**Films with (11-20) faces compared by work function, band gap and mean nearest-neighbour distance**

For each of 14 films with (11-20) faces the table gives work function, band gap and mean nearest-neighbour distance from r2SCAN calculations run in GPAW 26.7.0.

```
crystal         crystal structure    film  work function (eV)  band gap (eV)  mean nearest-neighbour distance (Å)
MoB2(11-20)                P6/mmm   7.5 Å                 5.3           0.00                                 1.94
AlGeP(11-20)                 P3m1   5.9 Å                 5.2           0.00                                 2.35
AlB2(11-20)                P6/mmm   7.5 Å                 4.9           0.00                                 1.90
MoP(11-20)                WC type   4.8 Å                 4.8           0.00                                 2.40
GeC(11-20)                   R-3m   6.5 Å                 4.8           0.00                                 1.71
Ge5C(11-20)                  P3m1   5.7 Å                 4.8           0.00                                 2.20
Si3C(11-20)                  P3m1  10.1 Å                 4.6           0.00                                 1.99
Al4CuRu(11-20)               R-3m   4.1 Å                 4.4           0.00                                 2.43
NbS(11-20)                WC type   9.8 Å                 4.1           0.00                                 2.50
HfSe(11-20)               WC type   5.2 Å                 3.6           0.00                                 2.70
SrGe2(11-20)            CdI2 type   8.2 Å                 3.6           0.00                                 2.77
TaNbC(11-20)                 P3m1   7.8 Å                 3.5           0.00                                 2.12
BaAlSi(11-20)               P-6m2   6.4 Å                 3.1           0.00                                 2.77
BaSi2(11-20)            CdI2 type  10.1 Å                 3.0           0.00                                 2.74
```

Sorting by work function roughly reverses the order by mean nearest-neighbour distance, with smaller mean nearest-neighbour distances mostly among crystals of larger work function. An exception: Al4CuRu(11-20) has a larger work function than TaNbC(11-20) (4.4 eV against 3.5 eV), yet its mean nearest-neighbour distance is larger (2.43 Å against 2.12 Å).